### The maximum gap near the Fermi level and substitution energy of nitrogen-doped crystals that contain carbon

The table lists the maximum gap near the Fermi level and substitution energy of 6 nitrogen-doped crystals that contain carbon. The values were calculated with PBE in GPAW.

\begin{tabular}{lrrrr}
\hline
crystal & crystal structure & defect & max. gap near the Fermi level (eV) & substitution energy (eV) \\
\hline
Si4SnC5 & R3m & N-doped, cell of 30 atoms & 0.7 & 0.0 \\
Si3SnC4 & P3m1 & N-doped, cell of 32 atoms & 0.8 & -0.6 \\
Si3Sn2C5 & P3m1 & N-doped, cell of 30 atoms & 0.9 & 0.3 \\
SiC & P6\_3mc & N-doped, −1\% biaxial strain in the (0001) plane, cell of 32 atoms & 1.4 & 0.2 \\
Mg2Se3C2O3 & C2 & N-doped, cell of 30 atoms & 1.4 & 3.3 \\
Si5SnC6 & R3 & N-doped, cell of 24 atoms & 2.4 & 0.8 \\
\hline
\end{tabular}

- Of the crystals in the table, N-doped Mg2Se3C2O3 has the highest substitution energy, at 3.3 eV. N-doped Si3SnC4 has the lowest, at -0.6 eV.
- Crystals with a higher substitution energy mostly have a larger maximum gap near the Fermi level as well.
- The tendency does not hold for N-doped Si4SnC5 and N-doped Si3SnC4. The substitution energy of N-doped Si4SnC5 is higher: 0.0 eV against -0.6 eV. But its maximum gap near the Fermi level is smaller: 0.7 eV against 0.8 eV.

Each defect is neutral. Its energy is given for atoms exchanged with the pure elements.